### Films that contain silicon and their calculated mean nearest-neighbour distance, surface energy and work function

PBEsol calculations with VASP were performed for 15 films that contain silicon, and the resulting mean nearest-neighbour distance, surface energy and work function are given in the table.

```
crystal	crystal structure	film	mean nearest-neighbour distance (Å)	surface energy (J/m²)	work function (eV)
SrAlSi(11-20)	P-6m2	10.6 Å	2.732	1.035	3.75
CaSi(001)	Cmcm	5.8 Å	2.723	1.031	3.53
TiSiGe(010)	Fdd2	10.8 Å	2.569	1.951	4.00
ZrPtSi2(100)	Pmn2_1	4.1 Å	2.500	1.476	4.50
NdRh2Si2(100)	I4/mmm	6.1 Å	2.498	2.041	4.11
SiGe2Pb(11-20)	P3m1	6.3 Å	2.498	0.703	4.89
WMoSi4(100)	C2/m	3.9 Å	2.493	2.646	4.46
Pd2SiGe(100)	P2_1	4.9 Å	2.459	0.774	4.62
PtSi(010)	Pnma	3.6 Å	2.429	1.384	5.05
CaNi2Si2(100)	I4/mmm	7.9 Å	2.377	1.557	4.15
TiNiSi4(11-20)	R-3m	7.3 Å	2.322	1.644	4.58
CoNiSi4(11-20)	R-3m	7.5 Å	2.299	1.765	5.03
Co3Ni2Si10(001)	C2/m	8.0 Å	2.288	2.061	5.11
CoNiPt2Si2(11-20)	R3m	7.7 Å	2.276	2.152	5.05
Si3GeC2(100)	I-4m2	9.8 Å	1.956	1.171	4.48
```

The largest mean nearest-neighbour distance is found for SrAlSi(11-20) (2.732 Å), the smallest for Si3GeC2(100) (1.956 Å). A broad inverse correlation between work function and mean nearest-neighbour distance is observed, with a larger work function mostly going together with a smaller mean nearest-neighbour distance. This tendency is not followed by PtSi(010) and Si3GeC2(100). Although the work function of PtSi(010) is larger (5.05 eV against 4.48 eV), its mean nearest-neighbour distance of 2.429 Å is larger than the 1.956 Å of Si3GeC2(100).